# Crystals that contain gallium: maximum zone-centre phonon frequency without LO shift and formation energy

The data set covers 16 crystals that contain gallium. For each of them the table gives the maximum zone-centre phonon frequency without LO shift and formation energy, calculated with MACE-MPA-0 in MACE 0.3.16.

| crystal | max. phonon at Γ, no LO shift (cm⁻¹) | formation energy (eV/atom) |
|---|---|---|
| GaInP2 (P-4m2) | 326 | -0.310 |
| LuGa3O6 (R3) | 631 | -2.410 |
| GaInAg2S4 (I-4) | 313 | -0.485 |
| Al2Ga3InAs3N3 (P31m) | 476 | -0.370 |
| AlGa4BN6 (P3m1) | 986 | -0.593 |
| Ga3InSb2P2 (Pm) | 312 | -0.187 |
| YSc3Ga3In2As9 (P31m) | 222 | -0.530 |
| Al2GaSbN4 (Pm) | 643 | -0.552 |
| ScAlGa2O6 (P4/mmm) | 755 | -1.699 |
| AlGaS3 (R32) | 350 | -0.738 |
| GaInTe2 (P4/mmm) | 110 | -0.276 |
| Al3Ga4As7 (Cm) | 336 | -0.411 |
| Ga2InSb3 (C222_1) | 200 | -0.143 |
| Sc2Ga5InN8 (P-42m) | 661 | -0.662 |
| ScGaAgPt (F-43m) | 211 | -0.562 |
| Mn3Ga2Co6Si (P-3m1) | 314 | -0.320 |

Crystals with a higher formation energy mostly have a lower maximum zone-centre phonon frequency without LO shift. GaInP2 has a higher formation energy than ScGaAgPt (-0.310 eV/atom against -0.562 eV/atom), yet its maximum zone-centre phonon frequency without LO shift is higher (326 cm⁻¹ against 211 cm⁻¹). Al2GaSbN4 and ScGaAgPt have nearly the same formation energy (-0.552 eV/atom and -0.562 eV/atom), but clearly different maximum zone-centre phonon frequency without LO shift: 643 cm⁻¹ against 211 cm⁻¹.